## Films with (001) faces: work function and density of states near the Fermi level

The table below lists the work function and density of states near the Fermi level of 10 films with (001) faces, calculated with PBE in Quantum ESPRESSO. Structural relaxation had been performed separately, with PBEsol, before the values reported here were computed.

| crystal | crystal structure | film | work function (eV) | DOS within 0.2 eV of the Fermi level (states/eV per atom) |
|---|---|---|---|---|
| MgNb2O5(001) | Cmcm | 14.7 Å | 4.271 | 0.27 |
| Ag(001) | fcc | 6.1 Å | 4.347 | 0.34 |
| TiSi2(001) | – | 7 Å, Si at the surface | 4.424 | 0.45 |
| MoSi2(001) | I4/mmm | 7.8 Å | 4.427 | 0.46 |
| MoB(001) | Cmcm | 7.7 Å | 4.315 | 0.67 |
| NaNiSe2(001) | C2/c | 7.3 Å | 4.687 | 0.68 |
| ZrSi(001) | Pnma | 10.6 Å | 3.873 | 0.69 |
| TiWSi(001) | – | 7 Å, W at the surface | 4.891 | 0.71 |
| NbPt2(001) | Immm | 16.9 Å | 5.221 | 0.77 |
| Mo(001) | bcc | 6.3 Å | 3.878 | 1.29 |

The crystals NbPt2(001) and ZrSi(001) mark the two ends of the range in work function, with 5.221 eV and 3.873 eV, respectively. Knowledge of the density of states near the Fermi level of a crystal in this table gives little indication of its work function.